# Calculated band gap, electron affinity and mean nearest-neighbour distance of sheets that contain sulfur

Listed below are the band gap, electron affinity and mean nearest-neighbour distance of 6 sheets that contain sulfur, as calculated with vdW-DF-C09 using SIESTA.

| crystal | form | band gap (eV) | electron affinity (eV) | mean nearest-neighbour distance (Å) |
|---|---|---|---|---|
| Sn3Se2S4 | 2 layers | 0.82 | 5.5 | 2.632 |
| In2SeS | single layer | 1.82 | 4.5 | 2.581 |
| InS | 4 layers | 1.07 | 4.8 | 2.548 |
| ZrHf2S6 | 2 layers | 0.93 | 5.3 | 2.537 |
| GeS | single layer | 1.47 | 3.3 | 2.421 |
| GaS | 2 layers | 2.15 | 3.7 | 2.361 |

The electron affinity is largest for Sn3Se2S4 (5.5 eV) and smallest for GeS (3.3 eV). Where the band gap is larger, the electron affinity is mostly smaller. Counter to this tendency, the electron affinity of In2SeS (4.5 eV) is larger than that of GeS (3.3 eV), even though the band gap of In2SeS is larger (1.82 eV vs 1.47 eV).